Table of electron affinity and surface energy for films with (11-20) faces

For 11 films with (11-20) faces, electron affinity and surface energy were computed with PBEsol, using VASP, and are collected below.

```
crystal            crystal structure    film  electron affinity (eV)  surface energy (J/m²)
Si5Pb(11-20)                    P3m1   8.0 Å                    4.82                   1.05
SiGe5C2(11-20)                  P3m1   3.6 Å                    4.24                   0.55
Mg3Te2S(11-20)                 P-3m1  10.0 Å                    4.19                   0.60
In3AsP2(11-20)                  P3m1   8.4 Å                    4.00                   0.61
Si2PbC3(11-20)                  P3m1   8.2 Å                    3.97                   1.00
Al4InAs3P2(11-20)                R3m   4.0 Å                    3.78                   0.64
In2SbAs(11-20)                   R3m   4.4 Å                    3.71                   0.39
MgZnO2(11-20)                  P-6m2   5.2 Å                    3.56                   1.18
MgZnHgTe3(11-20)                P3m1   4.5 Å                    3.44                   0.23
KInS2(11-20)                    R-3m   7.8 Å                    2.83                   0.27
SrZrPI(11-20)                    R3m   8.1 Å                    2.32                   0.70
```

Of all entries, Si5Pb(11-20) comes out with the largest electron affinity (4.82 eV) and SrZrPI(11-20) with the smallest electron affinity (2.32 eV). Across these crystals, surface energy and electron affinity do not follow each other in any evident way. Those that contain silicon, 3 in number, average an electron affinity of 4.34 eV. For the other crystals the mean is 3.48 eV.